**Band gaps: results for crystals of space group R32**

Calculations with HSE06@PBE in GPAW 26.7.0 gave band gaps for 10 crystals of space group R32, as tabulated below. All structures had been relaxed with r2SCAN before these calculations. Mean atomic mass comes directly from the chemical formula, not from the calculations.

| crystal | mean atomic mass (u) | band gap (eV) |
|---|---|---|
| NaLiBi2O6 | 54.4 | 1.5 |
| RbZn2BBr2O3 | 48.3 | 5.3 |
| GaInO3 | 46.5 | 3.2 |
| LaAl2InO6 | 40.4 | 3.4 |
| BaZrAl2O6 | 37.9 | 5.0 |
| SrZrAl2O6 | 32.9 | 5.5 |
| MgAl2SnO6 | 29.3 | 3.3 |
| MgGeO3 | 29.0 | 4.9 |
| CaZrAl2O6 | 28.1 | 5.7 |
| KBe2BO3F2 | 17.1 | 8.2 |

Mean atomic mass generally runs against band gap: crystals whose band gap is larger mostly have a lower mean atomic mass. The tendency does not hold for RbZn2BBr2O3 and MgAl2SnO6. With band gap values of 5.3 eV and 3.3 eV, the mean atomic mass of RbZn2BBr2O3 is higher: 48.3 u against 29.3 u. Of all entries, KBe2BO3F2 shows the largest band gap and NaLiBi2O6 the smallest: 8.2 eV against 1.5 eV. Band gap decreases steadily down the group: CaZrAl2O6 5.7 eV, SrZrAl2O6 5.5 eV, BaZrAl2O6 5.0 eV.